## Calculated mean nearest-neighbour distance, formation energy and density of crystals of space group P-43m that contain silicon

The table below lists the mean nearest-neighbour distance, formation energy and density of 12 crystals of space group P-43m that contain silicon, calculated with PET-OMat-S in UPET.

```
crystal      mean nearest-neighbour distance (Å)  formation energy (eV/atom)  density (g/cm³)
VCo4Mo3Si4                                  2.38                      -0.303              6.8
SiGe4Sn3                                    2.56                       0.061              5.0
SiGe7                                       2.46                       0.009              4.8
MgZn7Si4                                    2.56                       0.082              4.6
Si3SnC4                                     1.95                       0.083              4.4
Si3Ge4Sn                                    2.47                       0.067              4.3
Si4GeSn3                                    2.53                       0.142              4.3
Si3As4                                      2.43                      -0.008              4.1
Ti3SiGe4                                    2.47                       0.420              3.9
Li4Ga4Si3Ge                                 2.55                      -0.176              3.7
Ti3SiC4                                     1.97                      -0.080              3.6
Mg7CdSi4                                    2.75                      -0.106              2.5
```

Sorting by mean nearest-neighbour distance does not sort the crystals by density in any clear way, so the two seem unrelated in this table.